The Fermi velocity and density shown for these 9 crystals that contain carbon are calculated values, obtained with PBEsol in VASP. No calculation is behind the mean atomic mass. The formula of each crystal determines it. Calculations of this kind do not show whether all of these crystals can be made. Some of them exist only on paper.

| crystal | mean atomic mass (u) | mean Fermi velocity (×10⁵ m/s) | density (g/cm³) |
|---|---|---|---|
| ScTiC2 (R-3m) | 29 | 5.646 | 4.387 |
| MoSiC2 (P3m1) | 37 | 3.786 | 5.380 |
| NbVCN (P4/mmm) | 42 | 5.273 | 7.219 |
| LaNbC2 (R-3m) | 64 | 4.467 | 7.455 |
| NbCrCN (P3m1) | 43 | 2.668 | 7.484 |
| HfCrSiC (R3m) | 68 | 2.346 | 8.749 |
| HfTiCO (P4/mmm) | 64 | 6.304 | 9.867 |
| HfCrC2 (P4/mmm) | 64 | 3.134 | 10.057 |
| Ta2CN (P4/mmm) | 97 | 9.686 | 15.007 |

Crystals with a higher mean atomic mass tend to have a higher density as well. One pair that goes against it is HfCrSiC and HfCrC2. Although HfCrSiC has the higher mean atomic mass, 68 u compared with 64 u, its density of 8.749 g/cm³ is lower than the 10.057 g/cm³ of HfCrC2. Although its atoms are heavier, HfCrSiC is less dense than HfCrC2. Its volume per atom of 12.839 Å³, against 10.506 Å³ for HfCrC2, accounts for this fully, since density is mean atomic mass over volume per atom. At the top stands Ta2CN, whose density of 15.007 g/cm³ is the highest in the table. At the other end lies ScTiC2, at 4.387 g/cm³.